Here are 10 films that contain indium with their ionisation energy, electron affinity, surface energy and mean nearest-neighbour distance. The values come from PBEsol calculations run in Quantum ESPRESSO.

```
crystal          crystal structure    film  ionisation energy (eV)  electron affinity (eV)  surface energy (J/m²)  mean nearest-neighbour distance (Å)
AlGaInN3(001)                 P2_1   4.9 Å                    5.89                    4.58                   2.07                               1.8688
YIn2Cu3O6(010)                C2/m   5.1 Å                    4.79                    3.89                   0.94                               1.8783
Ga3InN4(010)                    Cm   8.2 Å                    5.65                    4.50                   1.62                               1.9268
GaInN2(11-20)                 P3m1  10.1 Å                    5.44                    4.68                   1.36                               1.9605
InN(110)               zinc blende  14.1 Å                    5.26                    4.94                   1.47                               2.1247
Sc3In2N5(100)                 C2/m  14.0 Å                    3.84                    3.58                   2.92                               2.1356
GaInSbAs(11-20)                R3m   6.5 Å                    4.77                    4.59                   0.57                               2.5413
In2AsP(11-20)                  R3m   8.5 Å                    5.06                    4.02                   0.59                               2.5590
InTe(101)                   I4/mcm   8.1 Å                    4.25                    4.09                   0.43                               2.8703
InBr(010)                     Cmcm   6.0 Å                    4.95                    2.68                   0.13                               2.9719
```

On the whole, mean nearest-neighbour distance goes down as surface energy goes up: where the surface energy is higher, the mean nearest-neighbour distance tends to be smaller. Compare Sc3In2N5(100) and YIn2Cu3O6(010): Sc3In2N5(100) has a surface energy of 2.92 J/m² and YIn2Cu3O6(010) one of 0.94 J/m², so Sc3In2N5(100) has the higher surface energy. Its mean nearest-neighbour distance is larger, though: 2.1356 Å for Sc3In2N5(100), 1.8783 Å for YIn2Cu3O6(010). Averaged over the 5 crystals that contain nitrogen, the surface energy is 1.89 J/m². For the rest it is 0.53 J/m².